## Crystals of space group Pna2_1 that contain oxygen: maximum atomic spin moment, volume per atom and band gap on the k-point mesh

This table covers 10 crystals of space group Pna2_1 that contain oxygen. It shows maximum atomic spin moment, volume per atom and band gap on the k-point mesh. These were computed with PBE+U, using VASP. Zero stands for any gap under 0.1 eV. Note on the mass column: it is taken from the formula, not from the calculations.

```
crystal	max. spin moment of an atom (μB)	volume per atom (Å³)	mean atomic mass (u)	gap on the k-point mesh (eV)
CsVZnO4	0.00	19.4	45	3.65
CsFePO4	3.72	18.1	41	3.34
CsCoAsO4	2.69	19.0	47	2.63
KCrAsO4	3.72	16.4	33	2.03
BaSrCrO4	1.96	17.0	49	1.87
CsCrGeO4	2.89	18.7	46	1.65
RbMnGeO4	3.87	16.4	40	1.39
CsMnGeO4	3.89	17.7	46	1.05
RbMnAgO3	3.23	17.0	49	0.29
MnCrO3	4.04	10.2	31	0.25
```

The largest maximum atomic spin moment in the table belongs to MnCrO3. The smallest belongs to CsVZnO4. Compare volume per atom and maximum atomic spin moment. In most cases, the crystal with the larger volume per atom has the smaller maximum atomic spin moment. The tendency does not hold for CsFePO4 and BaSrCrO4. The volume per atom is 18.1 Å³ for CsFePO4 and 17.0 Å³ for BaSrCrO4. The maximum atomic spin moment is 3.72 μB for CsFePO4 and 1.96 μB for BaSrCrO4, so larger for CsFePO4. Group the crystals. 4 of them contain manganese, with a mean maximum atomic spin moment of 3.76 μB. The others give a mean of 2.50 μB.